Crystals of two elements and their mean nearest-neighbour distance and maximum zone-centre phonon frequency without LO shift

Listed here are 12 crystals of two elements with their mean nearest-neighbour distance and maximum zone-centre phonon frequency without LO shift. All values were calculated with PBEsol in SIESTA.

```
crystal    structure  mean nearest-neighbour distance (Å)  max. phonon at Γ, no LO shift (cm⁻¹)
MoO2          rutile                                1.957                                 718.5
V3Si           Pm-3n                                2.403                                 357.3
ZrZn2    cubic Laves                                2.716                                 326.3
NiCu4           R-3m                                2.485                                 302.1
MgAl2      CdI2 type                                2.872                                 289.7
FeCo       CsCl type                                2.429                                 249.8
TaGe     zinc blende                                2.502                                 241.3
ReW3            Immm                                2.706                                 219.9
TlSe          I4/mcm                                2.900                                 190.6
YAs        rock salt                                2.881                                 187.5
InTe          I4/mcm                                3.023                                 181.5
Ag3Hg     Cu3Au type                                2.915                                 173.4
```

Where the maximum zone-centre phonon frequency without LO shift is higher, the mean nearest-neighbour distance is in most cases smaller. Compared with FeCo, ZrZn2 has the higher maximum zone-centre phonon frequency without LO shift (326.3 cm⁻¹ against 249.8 cm⁻¹), but its mean nearest-neighbour distance, 2.716 Å, is larger than the 2.429 Å of FeCo. Likewise, the pair of MgAl2 and TaGe does not follow the pattern, since MgAl2 has the higher maximum zone-centre phonon frequency without LO shift (289.7 cm⁻¹ against 241.3 cm⁻¹) while its mean nearest-neighbour distance (2.872 Å) is larger than that of TaGe (2.502 Å). The mean nearest-neighbour distance ranges from 1.957 Å for MoO2 to 3.023 Å for InTe.